## Calculated band gap and electron affinity of films with (010) faces

This table holds calculated band gap and electron affinity for 12 films with (010) faces. The method was LDA, and the program was SIESTA 5.4.2. Relaxation of the structures preceded these runs and used r2SCAN.

```
crystal             crystal structure    film  band gap (eV)  electron affinity (eV)
Na2CuF4(010)                   P2_1/c  13.8 Å           0.51                   4.847
TlAgTe(010)                      Pnma   7.3 Å           0.62                   4.003
SnPb4S5(010)                     Immm   8.7 Å           0.74                   3.743
ZnCdO2(010)                        Cm   8.5 Å           0.84                   5.252
CdSb(010)                        Pbca   4.1 Å           0.95                   3.661
Ag2SO4(010)                      Fddd  11.3 Å           1.22                   5.113
AlGa4InN6(010)                     Cm   4.9 Å           1.24                   4.650
MgCd4Te4S(010)                     Cm   6.9 Å           1.75                   3.908
Li3AlGa2Se3S3(010)                 Cm  11.0 Å           2.05                   3.739
Mg2Zn2CdTe5(010)                 Imm2   4.4 Å           2.31                   3.469
CaCd2C3N6(010)                   C2/m   5.3 Å           2.43                   3.071
CaC2(010)                        C2/c   4.1 Å           3.25                   2.684
```

Top of the range in band gap: CaC2(010), 3.25 eV. Bottom: Na2CuF4(010), 0.51 eV. A larger electron affinity usually goes with a smaller band gap in this table. Compare Ag2SO4(010) and TlAgTe(010). Ag2SO4(010) has the larger electron affinity, 5.113 eV against 4.003 eV. Its band gap, 1.22 eV, is still larger than the 0.62 eV of TlAgTe(010). Electron affinity: 3.743 eV for SnPb4S5(010), 3.739 eV for Li3AlGa2Se3S3(010). Band gap: 0.74 eV and 2.05 eV. Close in the first, clearly apart in the second.